Below are the band gap, electron affinity and ionisation energy for 15 sheets that contain chlorine. I obtained every value from HSE06@PBE calculations run in GPAW 26.7.0. The starting point was a set of structures relaxed earlier with PBE+D3(BJ).

| crystal | form | band gap (eV) | electron affinity (eV) | ionisation energy (eV) |
|---|---|---|---|---|
| CaCl2 | single layer | 7.6 | 1.669 | 9.2 |
| AlClO | 3 layers | 7.3 | 1.595 | 8.9 |
| MgCl2 | 2 layers | 7.3 | 1.899 | 9.2 |
| YCl3 | 2 layers | 6.4 | 2.851 | 9.3 |
| MgZnCl4 | single layer | 6.1 | 2.902 | 9.0 |
| CaCdCl4 | 2 layers | 5.3 | 3.674 | 9.0 |
| CdCl2 | 3 layers | 4.9 | 3.994 | 8.9 |
| CdBiClO2 | single layer | 4.3 | 3.529 | 7.8 |
| CdGeCl6 | single layer | 3.9 | 4.839 | 8.7 |
| BiClO | 3 layers | 3.6 | 4.587 | 8.2 |
| Bi2BrClO2 | 2 layers | 3.3 | 4.593 | 7.9 |
| Li2ReCl6 | 2 layers | 2.8 | 4.625 | 7.4 |
| ZrSnN2Cl2 | single layer | 2.6 | 5.237 | 7.9 |
| NbS2Cl2 | 2 layers | 2.4 | 3.480 | 5.9 |
| ZrCl2 | 3 layers | 1.4 | 2.672 | 4.1 |

I see a general tendency for a higher ionisation energy to go with a larger band gap. The trend fails for MgZnCl4 and AlClO. MgZnCl4 leads in ionisation energy, 9.0 eV to 8.9 eV, and yet its band gap of 6.1 eV is smaller than the 7.3 eV of AlClO. I find the largest band gap for CaCl2, at 7.6 eV, and the smallest band gap for ZrCl2, at 1.4 eV.